For 15 sheets that contain hafnium we collect here the ionisation energy, band gap and electron affinity, obtained from calculations with HSE06@PBE in GPAW 26.7.0. Before these calculations, all structures were relaxed with PBE+D3(BJ).

| crystal | form | ionisation energy (eV) | band gap (eV) | electron affinity (eV) |
|---|---|---|---|---|
| HfO2 | 2 layers | 9.1 | 6.55 | 2.550 |
| ZrHfO4 | 2 layers | 9.0 | 6.30 | 2.742 |
| ZrHfSn2S8 | 2 layers | 7.2 | 2.16 | 4.995 |
| Zr2HfS6 | 2 layers | 6.9 | 1.98 | 4.904 |
| ZrHfS4 | 3 layers | 6.9 | 1.92 | 4.956 |
| HfBrN | 3 layers | 6.8 | 3.33 | 3.453 |
| HfS3 | 2 layers | 6.5 | 2.02 | 4.439 |
| HfPtS4 | single layer | 6.5 | 1.54 | 4.916 |
| Hf4PtSe2S8 | single layer | 6.3 | 1.61 | 4.713 |
| ZrHfSe3S | single layer | 6.1 | 1.37 | 4.729 |
| ZrHf3Se7S | single layer | 6.0 | 1.31 | 4.707 |
| Hf3Se5S | 2 layers | 6.0 | 1.27 | 4.715 |
| HfSe2 | single layer | 5.9 | 1.31 | 4.598 |
| ZrHfSe4 | 2 layers | 5.9 | 1.10 | 4.777 |
| Hf3TeSe5 | single layer | 5.6 | 1.06 | 4.535 |

As a rule, crystals with a larger band gap also tend to have a higher ionisation energy, though the tendency is not strict. The tendency breaks down for HfS3 and ZrHfS4: HfS3 has the larger band gap of the two (2.02 eV against 1.92 eV), yet its ionisation energy (6.5 eV) is lower than that of ZrHfS4 (6.9 eV). The ionisation energy is highest for HfO2 (9.1 eV) and lowest for Hf3TeSe5 (5.6 eV). A useful split is between the 7 crystals that contain selenium and the others. The mean ionisation energy is 6.0 eV for the former and 7.4 eV for the latter.